I ran HSE06+D3 calculations in VASP 6.6.1 for 6 crystals that contain carbon, and the table gives the resulting band gap, bulk modulus and shear modulus.

```
crystal	structure	band gap (eV)	bulk modulus (GPa)	shear modulus (GPa)
CO2	Pnma	8.37	6.77	3
CO2	P4_2/mnm	8.32	6.22	3
CO2	Cmce	8.33	6.17	4
CSO	R3m	6.19	4.97	3
SeCO	R3m	5.30	4.38	3
TeCO	R3m	3.98	3.99	3
```

Of all the crystals in the table, CO2 (Pnma) came out with the largest band gap, 8.37 eV, while TeCO came out with the smallest band gap, 3.98 eV. Crystals with a larger band gap mostly had a higher bulk modulus as well. This did not hold for CO2 (Cmce) compared with CO2 (P4_2/mnm). With a larger band gap of 8.33 eV against 8.32 eV, CO2 (Cmce) still had a lower bulk modulus, 6.17 GPa against 6.22 GPa.